### Point defects in crystals that contain lead: defect formation energy and maximum shift of a host atom

The table lists defect formation energy and maximum shift of a host atom for 13 point defects in crystals that contain lead. All values were calculated with PET-MAD-S 1.6 in UPET.

| crystal | crystal structure | defect | defect formation energy (eV) | max. shift of a host atom (Å) |
|---|---|---|---|---|
| Zr3Hf2Pb | P-6m2 | Zr interstitial, cell of 25 atoms | 4.11 | 1.9 |
| Pb4TeSe3 | Cmmm | Pb interstitial, cell of 33 atoms | 2.27 | 1.5 |
| HfMoPb2S4 | P-6m2 | Mo vacancy, cell of 31 atoms | 2.94 | 0.6 |
| SiGe2Pb | R3m | H interstitial, cell of 29 atoms | 0.73 | 0.5 |
| MgSn2Pb3Se6 | P3m1 | Se vacancy (site 5 of 6), cell of 35 atoms | 2.69 | 0.4 |
| HgPbTeS | R3m | Pb-on-Hg antisite, cell of 32 atoms | −0.20 | 0.4 |
| CdPb4Te4S | R3m | Cd-on-Pb antisite (site 1 of 4), cell of 30 atoms | 0.29 | 0.3 |
| Si3Pb2C5 | C2 | C vacancy (site 3 of 3), cell of 29 atoms | 0.41 | 0.3 |
| SnPb4Te3S2 | R-3m | S-on-Te antisite (site 1 of 2), cell of 30 atoms | −0.29 | 0.3 |
| Pb2SeS | R-3m | Pb vacancy, cell of 27 atoms | 1.75 | 0.2 |
| PbSnS2 | Pmmm | S vacancy (next to 6 Pb), cell of 23 atoms | 2.80 | 0.2 |
| CdPb3Se3S | R3m | Pb-on-S antisite, cell of 32 atoms | 3.07 | 0.1 |
| PbTe | rock salt | Te-on-Pb antisite, cell of 32 atoms | 1.00 | 0.0 |

In this table, the maximum shift of a host atom does not follow the defect formation energy in any clear way. The maximum shift of a host atom is largest for the Zr interstitial in Zr3Hf2Pb (1.9 Å) and smallest for the Te-on-Pb antisite in PbTe (0.0 Å).

Conditions: neutral defects, with atoms exchanged with the pure elements.